Density, lattice parameter c and volume per atom of crystals of space group R3m that contain chlorine

In this table, 8 crystals of space group R3m that contain chlorine appear with their density, lattice parameter c and volume per atom. None of the numbers were measured. All were calculated with optB88-vdW in CP2K. Calculations of this kind do not show whether all of these crystals can be made. Some of them exist only on paper.

| crystal | density (g/cm³) | c (Å) | volume per atom (Å³) |
|---|---|---|---|
| NaLiBrCl | 2.80 | 19.392 | 21.517 |
| LiAgCl2 | 3.24 | 20.613 | 23.763 |
| ScCuAsCl | 3.94 | 21.067 | 23.073 |
| BaSnPCl | 4.15 | 23.700 | 32.281 |
| ScInAsCl | 3.73 | 24.666 | 30.065 |
| AlInAsCl | 3.54 | 24.729 | 29.557 |
| GaInAsCl | 4.09 | 24.927 | 29.919 |
| NbSbN2Cl2 | 4.85 | 29.343 | 17.898 |

Of all entries, NbSbN2Cl2 has the largest lattice parameter c (29.343 Å) and NaLiBrCl the smallest (19.392 Å). A larger lattice parameter c usually goes with a higher density in this table, with some exceptions. Against this tendency, AlInAsCl has a larger lattice parameter c than ScCuAsCl (24.729 Å against 21.067 Å) but a lower density (3.54 g/cm³ against 3.94 g/cm³).